### Calculated minimum optical phonon frequency, elastic constant C12 and elastic constant C11 of crystals of space group R-3m that contain aluminium

Using the unnamed code at the PBEsol level, we obtain the minimum optical phonon frequency, elastic constant C12 and elastic constant C11 of 14 crystals of space group R-3m that contain aluminium, listed in the table.

```
crystal    min. optical phonon at Γ (cm⁻¹)  C12 (GPa)  C11 (GPa)
AlInAu2O4                               45         96     205.70
AlGaAu2O4                               56        102     283.04
Zr5Al2C3                                61         75     302.40
Ta6Al7                                  80         97     315.20
Y3AlN4                                 102        131     314.67
Hf2Al3Pd                               107         72     254.00
Hf2Al3Rh                               107         82     261.97
Ga3AlN4                                117        127     510.10
Ta2Al3Ni                               124         83     340.09
Sc4AlN5                                128        120     440.64
Hf2AlC                                 134         59     300.91
TaAlC2                                 136        134     542.33
V2AlC                                  177         85     343.43
LiAlO2                                 252         88     412.43
```

The minimum optical phonon frequency is highest for LiAlO2, at 252 cm⁻¹, and lowest for AlInAu2O4, at 45 cm⁻¹. In most cases a higher minimum optical phonon frequency comes with a higher elastic constant C11. A comparison of Hf2Al3Pd and Zr5Al2C3 runs against this tendency. Hf2Al3Pd has the higher minimum optical phonon frequency of the two (107 cm⁻¹ against 61 cm⁻¹), while its elastic constant C11 (254.00 GPa) is lower than that of Zr5Al2C3 (302.40 GPa). Hf2AlC and Ta6Al7 also depart from the tendency. Hf2AlC has the higher minimum optical phonon frequency of the two, at 134 cm⁻¹ against 80 cm⁻¹, yet its elastic constant C11 of 300.91 GPa is lower than the 315.20 GPa of Ta6Al7. Close values of the minimum optical phonon frequency (134 cm⁻¹ for Hf2AlC, 136 cm⁻¹ for TaAlC2) do not bring close values of the elastic constant C11, which are 300.91 GPa and 542.33 GPa.